### Crystals with the half-Heusler structure, calculated elastic constant C11, lattice parameter a and bulk modulus

For 7 crystals with the half-Heusler structure, elastic constant C11, lattice parameter a and bulk modulus were calculated with MACE-MPA-0, using MACE.

| crystal | C11 (GPa) | a (Å) | bulk modulus (GPa) |
|---|---|---|---|
| IrMoSi | 359.2 | 5.864 | 269.43 |
| ZrCoP | 282.5 | 5.690 | 191.93 |
| TiCoBi | 245.2 | 6.021 | 149.84 |
| ScPtSb | 168.9 | 6.376 | 113.89 |
| GdAuSn | 130.3 | 6.787 | 86.84 |
| LiZnAs | 95.3 | 5.987 | 60.30 |
| LiAgTe | 47.7 | 6.630 | 36.28 |

Of all crystals here, IrMoSi has the highest elastic constant C11 and LiAgTe the lowest. No crystal changes place when the sort key changes from the bulk modulus to the elastic constant C11.